**Table of mean nearest-neighbour distance and Debye temperature for crystals of space group C2/m**

For each of 15 crystals of space group C2/m, the table gives mean nearest-neighbour distance and Debye temperature. Values are results of PBEsol calculations carried out with the unnamed plane-wave code.

```
crystal       mean nearest-neighbour distance (Å)  elastic Debye temperature (K)
HfZn3AlGa2                                  2.740                            341
Al3Cu                                       2.651                            429
NiCuPd2Sn4                                  2.593                            256
SrCaZn4P4                                   2.519                            398
Si4Ge                                       2.358                            537
Ca3ZrHf2N6                                  2.285                            619
Zr6C5                                       2.258                            649
MgZn4O5                                     2.116                            545
ZnCdHgO3                                    2.092                            200
La2AlGaO6                                   2.009                            518
Ba2Nb2O7                                    1.986                            234
Zn2AlGa2InO8                                1.969                            552
Sr2Nb2O7                                    1.961                            310
Ca2Nb2O7                                    1.934                            383
Mg2Nb2O7                                    1.888                            412
```

The Debye temperature ranges from 200 K for ZnCdHgO3 to 649 K for Zr6C5. No clear dependence of the Debye temperature on the mean nearest-neighbour distance can be read from the table. The results say nothing about whether every crystal listed can be produced. Some of them exist only on paper.